# Mean nearest-neighbour distance and formation energy computed for crystals of space group C222

For 13 crystals of space group C222, the table gives the mean nearest-neighbour distance and formation energy as calculated in GPAW at the PBEsol level. The mean atomic mass was obtained from the formula and is not an output of the runs.

| crystal | mean nearest-neighbour distance (Å) | formation energy (eV/atom) | mean atomic mass (u) |
|---|---|---|---|
| Al3AsP2 | 2.3888 | −0.5247 | 36 |
| Ti2NbVSi8 | 2.5043 | −0.6338 | 39 |
| Zr2HfSiO8 | 1.9164 | −3.2118 | 43 |
| HfV2Si6 | 2.5105 | −0.5373 | 50 |
| HfNb2Si6 | 2.5911 | −0.6437 | 59 |
| Ta2MoSi6 | 2.5498 | −0.5592 | 70 |
| HfTa2Si6 | 2.5901 | −0.5938 | 79 |
| Be2CdTe3 | 2.5307 | −0.1665 | 86 |
| AlGa3In2Sb6 | 2.8279 | 0.0041 | 100 |
| InPd2Ge | 2.6045 | −0.2556 | 100 |
| CoNiSn8 | 2.6665 | −0.1345 | 107 |
| PdPtSn8 | 2.7796 | −0.3105 | 125 |
| Ga4CdNiBi4 | 2.7043 | 0.0896 | 129 |

There is a tendency for the mean atomic mass to be higher when the mean nearest-neighbour distance is larger. The tendency does not hold for HfNb2Si6 and Be2CdTe3. Although HfNb2Si6 has a larger mean nearest-neighbour distance (2.5911 Å against 2.5307 Å), its mean atomic mass of 59 u is lower than the 86 u of Be2CdTe3. The mean nearest-neighbour distance ranges from 1.9164 Å for Zr2HfSiO8 to 2.8279 Å for AlGa3In2Sb6.